# Results for crystals that contain boron: band gaps

Entries: 11 crystals that contain boron. Columns: band gaps, as calculated with PBE+D3(BJ) in PySCF 2.15.1. Before these runs, all structures were relaxed using PBEsol. The mean atomic mass follows directly from the formula and is not a calculated value.

```
crystal     structure  band gap (eV)  mean atomic mass (u)
BP        zinc blende           1.29                 20.89
BAs       zinc blende           1.23                 42.87
Al2BP3          I-4m2           0.84                 26.28
BSb       zinc blende           0.75                 66.28
BN        zinc blende           4.54                 12.41
Al3BP4          P-43m           1.05                 26.96
AlB3P4          P-43m           0.97                 22.91
AlBAs2          P-4m2           0.68                 46.91
Al2BP3           C222           1.04                 26.28
Al2BP3         C222_1           1.03                 26.28
Al2B3As5          R3m           0.28                 46.10
```

Crystals with a larger band gap mostly have a lower mean atomic mass. BAs and AlB3P4 run against this: BAs has the larger band gap (1.23 eV against 0.97 eV), yet its mean atomic mass is higher, 42.87 u against 22.91 u.